Crystals of space group P6/mmm compared by mean nearest-neighbour distance and density

Values of mean nearest-neighbour distance and density were computed with SevenNet-l3i5 in SevenNet for 19 crystals of space group P6/mmm. They are listed below. Unlike the other columns, the mean atomic mass is not calculated but taken from the formula.

```
crystal   mean nearest-neighbour distance (Å)  density (g/cm³)  mean atomic mass (u)
LaCu5                                    2.61             7.98                  76.1
FeSn                                     2.67             8.04                  87.3
LuYIr6B4                                 2.37            14.92                 121.7
LaRu3Pb2                                 2.86            11.02                 142.8
CsC8                                     1.65             2.91                  25.4
LaNi3Pb2                                 2.76            10.23                 121.6
FePdSn2                                  2.73             8.35                  99.9
ScFe5                                    2.48             6.75                  54.0
FeSi                                     2.39             5.27                  42.0
LiRu3Si2                                 2.55             6.40                  61.1
MgCo6Ge6                                 2.45             7.87                  62.6
CaZn5                                    2.72             5.64                  61.2
LuYRu6C4                                 2.26            10.13                  76.5
MgBi2                                    3.28             8.00                 147.4
NbMoB4                                   2.00             7.06                  38.7
LaCu2                                    2.72             7.10                  88.7
MgB2                                     2.02             2.64                  15.3
FeGe                                     2.48             7.41                  64.2
LaZn3Si2                                 2.71             5.86                  65.2
```

LuYIr6B4 has the highest density (14.92 g/cm³) and MgB2 the lowest (2.64 g/cm³). There is a tendency for the mean atomic mass to be higher in crystals whose density is higher.

One exception is NbMoB4. Its density is higher than that of CaZn5 (7.06 g/cm³ against 5.64 g/cm³), but its mean atomic mass, 38.7 u, is lower than that of CaZn5, 61.2 u. The lower density of CaZn5 compared with NbMoB4 follows from the room its atoms occupy, 18.0 Å³ per atom against 9.1 Å³. This outweighs their higher mean mass. The density increases steadily along FeSi 5.27 g/cm³, FeGe 7.41 g/cm³, FeSn 8.04 g/cm³, in which a single element is replaced by the heavier members of its group. The density of FeSn is 8.04 g/cm³ and that of MgBi2 is 8.00 g/cm³, almost equal. Their mean atomic masses differ clearly, 87.3 u against 147.4 u.